Crystals that contain titanium: formation energy, mean nearest-neighbour distance, density and density of states near the Fermi level

The formation energy, mean nearest-neighbour distance, density and density of states near the Fermi level given here for 15 crystals that contain titanium are computed values. They come from LDA calculations carried out with VASP 6.6.1.

| crystal | structure | formation energy (eV/atom) | mean nearest-neighbour distance (Å) | density (g/cm³) | DOS within 0.2 eV of the Fermi level (states/eV per atom) |
|---|---|---|---|---|---|
| Ti2Pd3MoGe3 | Amm2 | −0.5740 | 2.5093 | 9.087 | 0.75 |
| ScTiO3 | R3c | −3.5996 | 1.9766 | 4.426 | 0.68 |
| TiMo3 | Immm | −0.1656 | 2.6655 | 9.291 | 0.63 |
| Ti4Si3Ge | Cmmm | −0.6019 | 2.5884 | 5.106 | 0.57 |
| ZrTiC | R3m | −0.6506 | 2.1554 | 5.797 | 0.51 |
| La2TiGaO6 | P4/mmm | −3.3366 | 2.0794 | 7.104 | 0.41 |
| Ti2N | I4_1/amd | −1.6232 | 2.0164 | 5.036 | 0.41 |
| Ti2VCN2 | I4/mmm | −1.6149 | 2.0585 | 5.772 | 0.39 |
| TiGe2 | Fddd | −0.5289 | 2.5892 | 7.004 | 0.35 |
| Sr2TiRuO6 | P4/mmm | −2.9373 | 2.0773 | 6.068 | 0.35 |
| TiNbCN | I4_1md | −1.2778 | 2.1214 | 6.813 | 0.35 |
| TiVC2 | P-6m2 | −0.4800 | 2.0108 | 4.718 | 0.34 |
| ZrTiSi2 | Pmc2_1 | −0.8958 | 2.5149 | 5.150 | 0.30 |
| TiTaPb2O6 | P4/mmm | −2.5791 | 2.1159 | 9.884 | 0.28 |
| Ba2TiSbS6 | P-3m1 | −1.3897 | 2.6285 | 4.555 | 0.16 |

Knowing the density of a crystal in this table does not help predict its density of states near the Fermi level. Ti4Si3Ge and ZrTiSi2 are almost equal in density. They are far apart in density of states near the Fermi level: 0.57 states/eV per atom against 0.30 states/eV per atom. Their values of density are 5.106 g/cm³ and 5.150 g/cm³. Splitting the table helps here. The 3 crystals that contain germanium average 0.56 states/eV per atom in density of states near the Fermi level, and the rest average 0.40 states/eV per atom. The density of states near the Fermi level of Ti2Pd3MoGe3 is the highest in this set, at 0.75 states/eV per atom. At the other end, Ba2TiSbS6 has a density of states near the Fermi level of 0.16 states/eV per atom.